Density, formation energy and mean nearest-neighbour distance of crystals that contain titanium

The values in this table are calculated density, formation energy and mean nearest-neighbour distance for 10 crystals that contain titanium, obtained with PBEsol as implemented in VASP.

```
crystal       structure  density (g/cm³)  formation energy (eV/atom)  mean nearest-neighbour distance (Å)
TiIr2W             Pmm2             17.3                       −0.51                                 2.67
Hf2TiNb2C2N3       Imm2             10.0                       −1.35                                 2.19
Hf2TiWO8             Pm              8.5                       −3.02                                 1.99
TiTaSi2          P2_1/m              8.0                       −0.67                                 2.47
Ti2Mo2SiGe         P4mm              7.0                       −0.50                                 2.56
Ba2TiSnO6          Amm2              6.6                       −2.77                                 2.12
Sr2TiSnO6          Pmm2              5.7                       −2.79                                 2.10
ZrTiGe2O8          P2/m              5.4                       −2.50                                 1.93
La2TiVS6          Fm-3m              4.8                       −1.55                                 2.48
TiO2             P6_422              2.2                       −3.04                                 1.81
```

The mean nearest-neighbour distance is largest for TiIr2W (2.67 Å) and smallest for TiO2 (1.81 Å). A larger mean nearest-neighbour distance is, as a rule, accompanied by a higher formation energy. Compare Sr2TiSnO6 and ZrTiGe2O8: the mean nearest-neighbour distance is 2.10 Å for Sr2TiSnO6 and 1.93 Å for ZrTiGe2O8, while the formation energy is −2.79 eV/atom and −2.50 eV/atom. So the crystal with the larger mean nearest-neighbour distance here has the lower formation energy.